## Density of states near the Fermi level and density of crystals of three elements

This table gives 10 crystals of three elements with their density of states near the Fermi level and density, calculated in SIESTA 5.4.2 with vdW-DF-cx.

<table>
<tr><th>crystal</th><th>DOS within 0.2 eV of the Fermi level (states/eV per atom)</th><th>density (g/cm³)</th></tr>
<tr><td>VMoCl6 (P-31m)</td><td>0.632</td><td>3.2</td></tr>
<tr><td>Sc2AlP3 (P-6m2)</td><td>0.184</td><td>3.2</td></tr>
<tr><td>Li2CuP (Heusler)</td><td>0.281</td><td>3.6</td></tr>
<tr><td>CoSBr (Pmmn)</td><td>0.295</td><td>4.9</td></tr>
<tr><td>SiSnAs2 (I-42d)</td><td>0.087</td><td>5.1</td></tr>
<tr><td>Hf2TiSe6 (P-3m1)</td><td>0.130</td><td>6.9</td></tr>
<tr><td>VPtSe4 (P2/m)</td><td>0.531</td><td>7.4</td></tr>
<tr><td>TiFe2Sn (Heusler)</td><td>0.273</td><td>8.6</td></tr>
<tr><td>CuAg2Sn (Pmm2)</td><td>0.272</td><td>9.6</td></tr>
<tr><td>ZrCuPb2 (P4/nmm)</td><td>0.533</td><td>11.0</td></tr>
</table>

- Here density of states near the Fermi level says little about density.
- Crystals that contain tin (3 of them) average 0.211 states/eV per atom in density of states near the Fermi level. The others average 0.369 states/eV per atom.
- Of all entries, VMoCl6 has the highest density of states near the Fermi level, 0.632 states/eV per atom, and SiSnAs2 the lowest density of states near the Fermi level, 0.087 states/eV per atom.